In this example, 12 sheets that contain iodine are compared. Their band gap, electron affinity and ionisation energy were calculated with LDA, using SIESTA.

| crystal | form | band gap (eV) | electron affinity (eV) | ionisation energy (eV) |
|---|---|---|---|---|
| InI | single layer | 1.97 | 2.859 | 4.8 |
| CdI2 | turned 180°, I over a deeper I | 2.27 | 4.016 | 6.3 |
| KI | single layer | 4.51 | 1.284 | 5.8 |
| ZrIN | single layer | 1.19 | 4.655 | 5.8 |
| MgI2 | 3 layers | 3.49 | 2.948 | 6.4 |
| HfIN | single layer | 0.76 | 4.290 | 5.0 |
| RbI | single layer | 4.31 | 1.320 | 5.6 |
| PbI2 | 4 layers | 2.14 | 4.014 | 6.2 |
| CuI | single layer | 2.51 | 2.114 | 4.6 |
| YIO | 2 layers | 3.34 | 3.044 | 6.4 |
| LiIO4 | single layer | 2.03 | 6.516 | 8.5 |
| MgIBr | single layer | 3.69 | 2.425 | 6.1 |

The smallest band gap in this set, 0.76 eV, belongs to HfIN, and the largest band gap, 4.51 eV, belongs to KI. A larger band gap mostly goes with a smaller electron affinity in this table, but not in every case. Not all crystals follow the trend, as CdI2 and InI show. The band gap is larger for CdI2 (2.27 eV versus 1.97 eV), but the electron affinity of CdI2, 4.016 eV, is larger than that of InI, 2.859 eV.